Mean nearest-neighbour distance, density and formation energy of crystals of space group P-4m2

We calculated mean nearest-neighbour distance, density and formation energy for 10 crystals of space group P-4m2 with PBEsol, using VASP 6.6.1, and put the results in the table below. Just to be clear, the mean atomic mass comes from the formula, not from the calculations.

| crystal | mean nearest-neighbour distance (Å) | density (g/cm³) | formation energy (eV/atom) | mean atomic mass (u) |
|---|---|---|---|---|
| YGaP2 | 2.475 | 3.66 | -0.5494 | 55 |
| Cs2Sn2Br3Cl3 | 3.028 | 3.93 | -1.4165 | 85 |
| B2SbN | 1.864 | 5.55 | 0.5435 | 39 |
| V2CoNiSi2 | 2.316 | 5.86 | -0.4844 | 46 |
| Ba2Mg4Pb3Sb | 3.057 | 6.26 | -0.4710 | 112 |
| Zr2HfTiO8 | 2.026 | 6.95 | -3.4088 | 45 |
| Hg4Se3S | 2.623 | 7.91 | -0.1895 | 134 |
| ZrHf2SiO8 | 1.978 | 8.01 | -3.1239 | 50 |
| ZrHf2GeO8 | 2.004 | 8.38 | -3.0137 | 54 |
| ZrHf2SnO8 | 2.051 | 8.69 | -3.1123 | 58 |

The largest mean nearest-neighbour distance in the table belongs to Ba2Mg4Pb3Sb, at 3.057 Å, and the smallest to B2SbN, at 1.864 Å. Roughly speaking, crystals with a larger mean nearest-neighbour distance tend to have a higher mean atomic mass too. V2CoNiSi2 and ZrHf2GeO8 don't follow the trend. The mean nearest-neighbour distance of V2CoNiSi2 is 2.316 Å, that of ZrHf2GeO8 2.004 Å, yet V2CoNiSi2 has the lower mean atomic mass: 46 u against 54 u. Here's a clean series where only one element changes down the group: ZrHf2SiO8 1.978 Å, ZrHf2GeO8 2.004 Å, ZrHf2SnO8 2.051 Å. Mean nearest-neighbour distance climbs at each step.